Computed shear modulus, Debye temperature, formation energy and longitudinal speed of sound of selected crystals that contain zirconium

Listed here are 13 crystals that contain zirconium together with their shear modulus, Debye temperature, formation energy and longitudinal speed of sound. The values come from MACE-MPA-0 calculations run in MACE.

| crystal | structure | shear modulus (GPa) | elastic Debye temperature (K) | formation energy (eV/atom) | longitudinal speed of sound (km/s) |
|---|---|---|---|---|---|
| ZrFe6Si6 | P6/mmm | 100.3 | 576.4 | -0.480 | 6.93 |
| ZrCo6Si6 | P6/mmm | 106.0 | 584.0 | -0.576 | 7.27 |
| ZrNi6Si6 | P6/mmm | 107.5 | 588.6 | -0.578 | 7.14 |
| Zr2HfNiSi4 | Pm | 54.2 | 371.8 | -0.636 | 5.45 |
| ZrRuN | Pmn2_1 | 47.5 | 333.4 | -0.644 | 5.21 |
| Zr5Se3S | Cm | 39.1 | 300.5 | -1.195 | 4.69 |
| ZrHf2WN4 | P3m1 | 127.5 | 470.3 | -1.353 | 5.77 |
| Zr2HfCN2 | P3m1 | 162.2 | 606.3 | -1.528 | 7.26 |
| Zr5NbN6 | P-3m1 | 116.5 | 580.6 | -1.619 | 7.53 |
| ZrHf4N5 | Immm | 127.1 | 469.0 | -1.805 | 5.99 |
| ZrHfPb2O6 | P4/mmm | 79.9 | 408.1 | -2.621 | 5.55 |
| BaSrZrRuO6 | F-43m | 76.3 | 487.9 | -2.651 | 6.57 |
| ZrHfPb2O6 | R3m | 57.3 | 347.4 | -2.664 | 4.84 |

On the whole, the longitudinal speed of sound and the Debye temperature rise together: a higher longitudinal speed of sound mostly goes with a higher Debye temperature. Compare Zr5NbN6 with ZrNi6Si6: the longitudinal speed of sound is 7.53 km/s for Zr5NbN6 and 7.14 km/s for ZrNi6Si6, so Zr5NbN6 has the higher longitudinal speed of sound. Its Debye temperature, however, is lower, 580.6 K against 588.6 K.